Listed below are 10 films that contain tantalum with their work function and density of states near the Fermi level, all calculated with PBE in SIESTA 5.4.2. Before the calculations, each structure was relaxed with PBEsol.

```
crystal        crystal structure                    film  work function (eV)  DOS within 0.2 eV of the Fermi level (states/eV per atom)
TaCo3(0001)                 R-3m                  16.4 Å                 4.8                                                       1.25
TaAlGa2(100)                   –  8 Å, Al at the surface                 4.2                                                       0.49
TaC(110)             zinc blende                  11.9 Å                 3.9                                                       0.38
Ta2Si(101)                I4/mcm                   5.8 Å                 3.6                                                       0.82
TaWC(11-20)                 P3m1                   7.7 Å                 3.6                                                       0.70
ZrTaCu(100)                 I4mm                   4.3 Å                 3.5                                                       1.29
TaNbC2(11-20)              P-6m2                   4.5 Å                 3.4                                                       0.60
Ta2V3CN4(110)             I4/mmm                   4.2 Å                 3.0                                                       0.72
HfTaC2(110)               P4/mmm                   4.5 Å                 3.0                                                       0.27
TaNbC(11-20)                P3m1                   6.2 Å                 3.0                                                       0.89
```

Here, density of states near the Fermi level and work function show no consistent connection. The 6 crystals that contain carbon have a mean work function of 3.3 eV, the others one of 4.0 eV.